The following density and volume per atom of 9 crystals of two elements were calculated with VASP 6.6.1 at the PBE level. Mean atomic masses are taken from the formulas, not from the calculations.

| crystal | structure | density (g/cm³) | mean atomic mass (u) | volume per atom (Å³) |
|---|---|---|---|---|
| Nb3Cr | Fm-3m | 8.35 | 83 | 16.4 |
| AgC2 | fluorite | 6.25 | 44 | 11.7 |
| Ag2I3 | P-3m1 | 6.07 | 119 | 32.6 |
| Zr2S | antifluorite | 5.99 | 72 | 19.8 |
| ZrF | P4/nmm | 5.91 | 55 | 15.5 |
| WI6 | P6/mmm | 5.65 | 135 | 39.7 |
| SiSe3 | Pm-3n | 5.47 | 66 | 20.1 |
| Mg5Te2 | P-3m1 | 3.22 | 54 | 27.7 |
| C2N | Pn-3m | 3.16 | 13 | 6.7 |

- In general, the volume per atom is larger where the mean atomic mass is higher.
- Compare Nb3Cr with Mg5Te2: the mean atomic mass is 83 u against 54 u, while the volume per atom is 16.4 Å³ against 27.7 Å³, so the volume per atom of Nb3Cr is smaller despite its higher mean atomic mass.
- The volume per atom of WI6, 39.7 Å³, is the largest volume per atom listed, while that of C2N, 6.7 Å³, is the smallest volume per atom.